**Point defects in crystals that contain indium compared by maximum shift of a host atom and defect formation energy**

For a first look at point defects in crystals that contain indium, the table shows the maximum shift of a host atom and defect formation energy of 9 of them, as calculated with r2SCAN in the unnamed code.

```
crystal      crystal structure                                                       defect  max. shift of a host atom (Å)  defect formation energy (eV)
Sc2InN3                  P-3m1            In-on-Sc antisite (site 3 of 3), cell of 48 atoms                          0.049                          4.60
AlInAsP                    R3m                            As interstitial, cell of 33 atoms                          0.710                          3.23
In2Co3S2                  R-3m                             H interstitial, cell of 29 atoms                          0.197                          0.04
InCu7O4                   C2/m            In-on-Cu antisite (site 2 of 4), cell of 36 atoms                          1.646                          0.00
ScAlIn2O4                P-3m1                          Al-on-Sc antisite, cell of 32 atoms                          0.128                          1.26
Ga2In2Sb3As                 Cm  In-on-Ga antisite (next to 1 As and 3 Sb), cell of 32 atoms                          0.141                          0.02
Li2In2Ag                   R3m                          Li-on-Ag antisite, cell of 35 atoms                          0.156                         -0.48
AlIn7N8                     Cm                            In interstitial, cell of 33 atoms                          0.881                          6.66
Ba2YInTe5               Cmc2_1                   Ba vacancy (site 2 of 2), cell of 35 atoms                          0.098                          6.34
```

Of all the crystals in the table, the In interstitial in AlIn7N8 has the highest defect formation energy, 6.66 eV, and the Li-on-Ag antisite in Li2In2Ag has the lowest, -0.48 eV. The defect formation energy does not follow the maximum shift of a host atom in any clear way for these crystals.

For these defect energies, the defects are neutral and the atoms are exchanged with the pure elements.